Below are 9 single layers with their ionisation energy, electron affinity and minimum direct gap. The values were calculated with vdW-DF2, using SIESTA. The crystal structures had been relaxed with PBE+D3(BJ) before these calculations.

```
crystal,ionisation energy (eV),electron affinity (eV),minimum direct gap (eV)
GaSe,6.0,3.946,2.14
P,5.1,4.172,0.88
In3Se2S,6.2,4.519,1.81
SiP2,5.5,3.996,1.60
BiSbTe3,5.2,4.236,1.12
ZrGeTe4,4.9,4.157,0.79
GaTe,5.5,3.913,1.82
MoSeS,5.8,4.206,1.59
InSe,6.1,4.507,1.73
```

Of the crystals in the table, GaSe has the largest minimum direct gap, 2.14 eV, and ZrGeTe4 the smallest minimum direct gap, 0.79 eV. In most cases, the crystal with the higher ionisation energy also has the larger minimum direct gap. Compare In3Se2S with GaSe: ionisation energy 6.2 eV against 6.0 eV, minimum direct gap 1.81 eV against 2.14 eV. The ionisation energy of In3Se2S is higher, and still its minimum direct gap is smaller. A further exception is InSe compared with GaTe. InSe has the higher ionisation energy (6.1 eV versus 5.5 eV), while its minimum direct gap of 1.73 eV is smaller than that of GaTe, which is 1.82 eV. Split the table by whether the crystals contain selenium: the 4 that do average 1.82 eV in minimum direct gap, the others 1.24 eV.